Band gap and volume per atom of crystals that contain zinc

Below are band gap and volume per atom of 7 crystals that contain zinc. They come from PBEsol calculations run in Quantum ESPRESSO.

| crystal | structure | band gap (eV) | volume per atom (Å³) |
|---|---|---|---|
| Zn3Cd2O5 | I-4m2 | 0.0 | 13.38 |
| Rb2MgZnF6 | P4/mmm | 4.5 | 13.61 |
| LaZnNi4 | P-6m2 | 0.0 | 14.24 |
| Zn2SeS | P-6m2 | 0.0 | 17.20 |
| CaHfZnIr | F-43m | 0.0 | 18.29 |
| La2Zn6Ge3 | P-62m | 0.0 | 18.66 |
| Zn2CdHgTe4 | R3m | 0.2 | 31.19 |

Zn2CdHgTe4 has the largest volume per atom in the table, at 31.19 Å³. Zn3Cd2O5 has the smallest, at 13.38 Å³. In these data, the band gap does not follow the volume per atom in any clear way. Consider Zn3Cd2O5 and Rb2MgZnF6. Their volume per atom is almost equal, at 13.38 Å³ and 13.61 Å³. Their band gap is not, at 0.0 eV and 4.5 eV.